### Computed minimum direct gap, density and volume per atom for a set of crystals of space group I4/mmm

Calculations with AM05 in VASP 6.6.1 gave the minimum direct gap, density and volume per atom of 10 crystals of space group I4/mmm, which the table reports. The mean atomic mass is taken from the formula, not calculated.

```json
[
  {"crystal": "Pb3Te2S", "minimum direct gap (eV)": 0.254, "mean atomic mass (u)": 151.48, "density (g/cm³)": 8.060, "volume per atom (Å³)": 31.2},
  {"crystal": "Ba2SnO4", "minimum direct gap (eV)": 3.130, "mean atomic mass (u)": 65.34, "density (g/cm³)": 6.645, "volume per atom (Å³)": 16.3},
  {"crystal": "Ba2ZrO4", "minimum direct gap (eV)": 3.131, "mean atomic mass (u)": 61.41, "density (g/cm³)": 6.114, "volume per atom (Å³)": 16.7},
  {"crystal": "Ba2GeO4", "minimum direct gap (eV)": 2.977, "mean atomic mass (u)": 58.76, "density (g/cm³)": 6.634, "volume per atom (Å³)": 14.7},
  {"crystal": "BaO2", "minimum direct gap (eV)": 2.177, "mean atomic mass (u)": 56.44, "density (g/cm³)": 5.770, "volume per atom (Å³)": 16.2},
  {"crystal": "BaC2", "minimum direct gap (eV)": 2.227, "mean atomic mass (u)": 53.78, "density (g/cm³)": 3.949, "volume per atom (Å³)": 22.6},
  {"crystal": "Sr2SiO4", "minimum direct gap (eV)": 4.636, "mean atomic mass (u)": 38.19, "density (g/cm³)": 5.289, "volume per atom (Å³)": 12.0},
  {"crystal": "SrC2", "minimum direct gap (eV)": 2.348, "mean atomic mass (u)": 37.21, "density (g/cm³)": 3.288, "volume per atom (Å³)": 18.8},
  {"crystal": "Ca2SiO4", "minimum direct gap (eV)": 5.120, "mean atomic mass (u)": 24.61, "density (g/cm³)": 3.866, "volume per atom (Å³)": 10.6},
  {"crystal": "CaC2", "minimum direct gap (eV)": 2.232, "mean atomic mass (u)": 21.37, "density (g/cm³)": 2.263, "volume per atom (Å³)": 15.7}
]
```

Crystals with a higher mean atomic mass tend to have a higher density. Ba2ZrO4 and Ba2GeO4 depart from this tendency. The mean atomic mass of Ba2ZrO4 is higher (61.41 u against 58.76 u), but its density is lower (6.114 g/cm³ against 6.634 g/cm³). Although the atoms of Ba2ZrO4 are heavier than those of Ba2GeO4, Ba2ZrO4 is the less dense crystal. The reason is the volume per atom, 16.7 Å³ for Ba2ZrO4 and 14.7 Å³ for Ba2GeO4. Density is mean atomic mass divided by this volume. The series CaC2 2.263 g/cm³, SrC2 3.288 g/cm³, BaC2 3.949 g/cm³ varies a single element down its group. Each step raises the density.